### Calculated maximum gap near the Fermi level, change in volume per atom and distance to the site's neighbours for point defects in crystals that contain magnesium

Here are maximum gap near the Fermi level, change in volume per atom and distance to the site's neighbours for 7 point defects in crystals that contain magnesium. All values come from LDA calculations run in the unnamed code.

| crystal | crystal structure | defect | max. gap near the Fermi level (eV) | change in volume (%) | mean distance to neighbours (Å) |
|---|---|---|---|---|---|
| KMgP | Cmme | Ca-doped, −4.5% biaxial strain in the (110) plane, cell of 24 atoms | 1.64 | -0.66 | 3.40 |
| MgO | rock salt | 3.7% Au | 1.96 | 2.07 | 2.24 |
| MgSiO3 | R-3 | Sn-doped, cell of 70 atoms | 3.43 | 2.56 | 2.31 |
| Mg5CdTe6 | C2 | Sb-doped, cell of 36 atoms | 0.36 | 1.18 | 3.01 |
| Mg6CdO7 | R-3m | 4.76% Cl | 2.35 | 5.04 | 2.36 |
| Mg2SeS | C2/m | Br-doped, −2.4% biaxial strain in the (11-20) plane, cell of 36 atoms | 1.73 | 1.42 | 2.77 |
| Mg2ZnCd2HgTe6 | C2 | In-doped, cell of 36 atoms | 0.74 | 0.97 | 2.82 |

Of all crystals in the table, Ca-doped KMgP has the largest distance to the site's neighbours (3.40 Å) and MgO with 3.7% Au the smallest distance to the site's neighbours (2.24 Å). There is a general tendency for a larger distance to the site's neighbours to come with a smaller change in volume per atom.

Mg6CdO7 with 4.76% Cl and MgO with 3.7% Au don't fit this. The distance to the site's neighbours of Mg6CdO7 with 4.76% Cl is larger (2.36 Å vs. 2.24 Å), but its change in volume per atom of 5.04 % is larger than the 2.07 % of MgO with 3.7% Au. Splitting the table: the 3 crystals that contain oxygen average 2.30 Å in distance to the site's neighbours, the rest 3.00 Å.